### Effective hole mass and band gap for a set of crystals that contain scandium

Table contents: effective hole mass and band gap of 16 crystals that contain scandium, from r2SCAN calculations performed with VASP.

| crystal | hole mass (mₑ) | band gap (eV) |
|---|---|---|
| ScPdP (half-Heusler) | 0.22 | 0.68 |
| Sc3AlGaN5 (Cmcm) | 0.35 | 0.76 |
| Sc2Ge2Te3S2 (Cm) | 0.36 | 0.89 |
| La2ScAlSe6 (P4/mmm) | 0.42 | 0.80 |
| Y6ScGaN8 (P2/m) | 0.42 | 0.76 |
| ScAl2CNO (R-3m) | 0.43 | 0.43 |
| Sc3Al3In2N8 (Cm) | 0.53 | 2.27 |
| ScCdS2Cl (P2/m) | 0.55 | 1.58 |
| YScAl2N4 (Cm) | 0.56 | 1.45 |
| ScAl2In3N6 (C2) | 0.60 | 2.17 |
| LaSc3S6 (Imm2) | 0.63 | 1.38 |
| ScTaGe2O6 (Amm2) | 0.85 | 3.33 |
| Sc4CuAg3O8 (R-3m) | 0.95 | 2.30 |
| ScTlAg2S4 (I-4) | 1.95 | 1.16 |
| ScNbO4 (I-4m2) | 2.44 | 2.51 |
| ScAl3N4 (Pm) | 2.94 | 4.15 |

The band gap ranges from 0.43 eV for ScAl2CNO to 4.15 eV for ScAl3N4. A larger band gap is mostly accompanied by a larger effective hole mass. Compared with ScTlAg2S4, Sc3Al3In2N8 has a larger band gap (2.27 eV against 1.16 eV), while its effective hole mass is smaller (0.53 mₑ against 1.95 mₑ).

The synthesisability of these crystals is outside the scope of such calculations. Some have not been prepared and are known only theoretically.